Calculated effective hole mass, band gap and effective electron mass of crystals of space group I4/mmm

The table gives the effective hole mass, band gap and effective electron mass calculated for 11 crystals of space group I4/mmm. The calculations were performed with VASP 6.6.1 at the PBEsol level.

```
crystal     hole mass (mₑ)  band gap (eV)  electron mass (mₑ)
K2Na2H3Cl              1.1          2.503               0.559
CsAgO                  2.2          1.416               0.387
Ca5Se4O                0.4          1.628               0.444
Ba5Se4O                0.5          1.332               0.461
Lu2ZnO4                0.7          0.425               0.327
Cs2AgAuCl6             0.3          0.492               0.272
Sr5Se4O                0.4          1.720               0.441
K2SnF4                 0.4          2.167               0.934
SrLi2Nb2O7             1.6          1.551               0.404
Ag3Cl2F                0.7          0.466               0.310
Ca3SeO2                0.4          2.077               0.338
```

A tendency for the effective electron mass to be larger in crystals whose band gap is larger can be seen in the table. A deviation is observed for Ca3SeO2 compared with Ba5Se4O. Its band gap is larger (2.077 eV against 1.332 eV), but its effective electron mass (0.338 mₑ) is smaller than that of Ba5Se4O (0.461 mₑ). The series Ca5Se4O 0.444 mₑ, Sr5Se4O 0.441 mₑ, Ba5Se4O 0.461 mₑ differs by a single element taken from successive rows of one group, and the effective electron mass does not change in a single direction. The smallest effective electron mass is obtained for Cs2AgAuCl6, with 0.272 mₑ, and the largest for K2SnF4, with 0.934 mₑ. Averaged over the 3 crystals that contain silver, the effective electron mass is 0.323 mₑ. For the rest of the table, the average is 0.489 mₑ. Band gaps calculated with PBEsol are usually smaller than measured ones.